Calculated substitution energy, distance to the site's neighbours, change in volume per atom and maximum gap near the Fermi level of point defects in crystals that contain nitrogen

The table below lists the substitution energy, distance to the site's neighbours, change in volume per atom and maximum gap near the Fermi level of 8 point defects in crystals that contain nitrogen, calculated at the PBE level with the unnamed plane-wave code.

```
crystal     crystal structure                      defect  substitution energy (eV)  mean distance to neighbours (Å)  change in volume (%)  max. gap near the Fermi level (eV)
Al3Ga5N8                 P3m1  Si-doped, cell of 48 atoms                     0.338                             1.79                −0.006                                 2.2
Al3Ga2InN6                 P1  Fe-doped, cell of 36 atoms                     3.721                             1.99                 0.619                                 1.1
Ge3N4                   Fd-3m   C-doped, cell of 28 atoms                     2.861                             2.01                 0.985                                 1.2
Ti4SN4O                    Cm   C-doped, cell of 30 atoms                     3.734                             2.02                 1.373                                 1.0
ScAl2In3N6               P31m  Mg-doped, cell of 36 atoms                    −0.302                             2.08                −1.141                                 1.5
InAlN2                  I-42d  Sn-doped, cell of 32 atoms                     0.927                             2.15                 0.683                                 1.2
Sc3In2N5                 C2/m  Co-doped, cell of 30 atoms                     0.871                             2.18                −2.703                                 0.9
YSc2InN4                I-4m2  Se-doped, cell of 32 atoms                     2.578                             2.56                 4.891                                 0.6
```

The change in volume per atom and the substitution energy tend to increase together, so that crystals whose change in volume per atom is larger mostly show a higher substitution energy. For Se-doped YSc2InN4 and Fe-doped Al3Ga2InN6 the tendency does not hold. With 4.891 %, the change in volume per atom of Se-doped YSc2InN4 is larger than the 0.619 % of Fe-doped Al3Ga2InN6, yet its substitution energy, 2.578 eV, is lower than 3.721 eV. The change in volume per atom is largest for Se-doped YSc2InN4 (4.891 %) and smallest for Co-doped Sc3In2N5 (−2.703 %).